For 11 crystals of space group I-4, the table gives the band gaps as calculated with PBEsol in SIESTA 5.4.2. All crystal structures were relaxed beforehand with LDA. Mean atomic masses are taken from the formulas, not from the calculations.

| crystal | mean atomic mass (u) | band gap (eV) |
|---|---|---|
| SrTiNbPbO6 | 53.16 | 0.0 |
| Pd3As | 98.55 | 0.0 |
| Pd3Sb | 110.25 | 0.0 |
| Pd3P | 87.56 | 0.0 |
| SiGeSn2O8 | 38.84 | 1.8 |
| Al2GaInN4 | 36.82 | 2.4 |
| SrZrTiPbO6 | 52.99 | 2.4 |
| SrTiSnPbO6 | 55.74 | 2.7 |
| SrCaZrTiO6 | 36.28 | 2.9 |
| Zr2SiGeO8 | 34.26 | 4.1 |
| Hf2SiGeO8 | 48.81 | 4.5 |

The crystals with a larger band gap mostly have a lower mean atomic mass. One exception is SrTiSnPbO6, whose band gap (2.7 eV) is larger than that of SiGeSn2O8 (1.8 eV) while its mean atomic mass (55.74 u) is higher than that of SiGeSn2O8 (38.84 u).